# Films with (111) faces: surface energy and mean nearest-neighbour distance

Calculations with PET-OMat-S in UPET supply the surface energy and mean nearest-neighbour distance of 13 films with (111) faces, and these values make up the table below.

```
crystal	crystal structure	film	surface energy (J/m²)	mean nearest-neighbour distance (Å)
Mn8N(111)	Fm-3m	12.4 Å	2.59	2.03
CoSi2(111)	fluorite	15.3 Å	1.28	2.31
NiCu2(111)	fluorite	6.3 Å	0.98	2.33
IrSi2(111)	fluorite	13.1 Å	0.97	2.45
CuRu3(111)	Cu3Au type	4.3 Å	1.76	2.53
PdSe2(111)	Pa-3	10.9 Å	0.59	2.53
Ni3Pt(111)	Cu3Au type	8.4 Å	1.83	2.54
FePd3(111)	Cu3Au type	4.5 Å	1.42	2.59
AgW3(111)	Cu3Au type	4.6 Å	2.08	2.64
Ta(111)	bcc	13.3 Å	2.54	2.76
ZrIr3(111)	Cu3Au type	11.5 Å	2.13	2.76
Pd(111)	fcc	15.7 Å	1.27	2.78
Mg2Sn(111)	antifluorite	7.8 Å	0.43	2.89
```

The highest surface energy in the table belongs to Mn8N(111) (2.59 J/m²), the lowest to Mg2Sn(111) (0.43 J/m²). No consistent connection between the surface energy and the mean nearest-neighbour distance can be discerned in these data. The crystals Mn8N(111) and Ta(111) have nearly the same surface energy (2.59 J/m² and 2.54 J/m²) but clearly different mean nearest-neighbour distances (2.03 Å and 2.76 Å).